## The band gap, mean nearest-neighbour distance, energy above the bulk and layer spacing of sheets that contain chlorine

The table lists the band gap, mean nearest-neighbour distance, energy above the bulk and layer spacing of 9 sheets that contain chlorine, all calculated with PBE+D3(BJ) in VASP.

<table>
<tr><th>crystal</th><th>form</th><th>band gap (eV)</th><th>mean nearest-neighbour distance (Å)</th><th>energy above the bulk (J/m²)</th><th>layer spacing (Å)</th></tr>
<tr><td>MgCl2</td><td>2 layers</td><td>5.94</td><td>2.50</td><td>0.21</td><td>5.89</td></tr>
<tr><td>AlCl3</td><td>5 layers</td><td>5.20</td><td>2.33</td><td>0.20</td><td>5.87</td></tr>
<tr><td>ScCl3</td><td>3 layers</td><td>3.76</td><td>2.49</td><td>0.19</td><td>5.91</td></tr>
<tr><td>TiZnCl2O2</td><td>2 layers</td><td>1.71</td><td>2.09</td><td>0.25</td><td>8.09</td></tr>
<tr><td>ZrHfP2Cl2</td><td>2 layers</td><td>1.20</td><td>2.56</td><td>0.40</td><td>5.98</td></tr>
<tr><td>BiTeCl</td><td>2 layers</td><td>1.08</td><td>2.97</td><td>0.35</td><td>6.30</td></tr>
<tr><td>MgZnAsCl</td><td>3 layers</td><td>0.00</td><td>2.46</td><td>0.39</td><td>6.64</td></tr>
<tr><td>Zn2NCl</td><td>2 layers</td><td>0.00</td><td>2.06</td><td>0.37</td><td>6.51</td></tr>
<tr><td>Nb3Cl8</td><td>2 layers</td><td>0.00</td><td>2.47</td><td>0.31</td><td>6.18</td></tr>
</table>

TiZnCl2O2 has the largest layer spacing in the table, 8.09 Å, and AlCl3 has the smallest, at 5.87 Å. Crystals with a larger band gap mostly have a smaller layer spacing. Compare TiZnCl2O2 with Nb3Cl8: a larger band gap for TiZnCl2O2 (1.71 eV against 0.00 eV) comes with a larger layer spacing (8.09 Å against 6.18 Å). For the layer spacing, the mean is 7.08 Å over the 3 crystals that contain zinc and 6.02 Å over all others.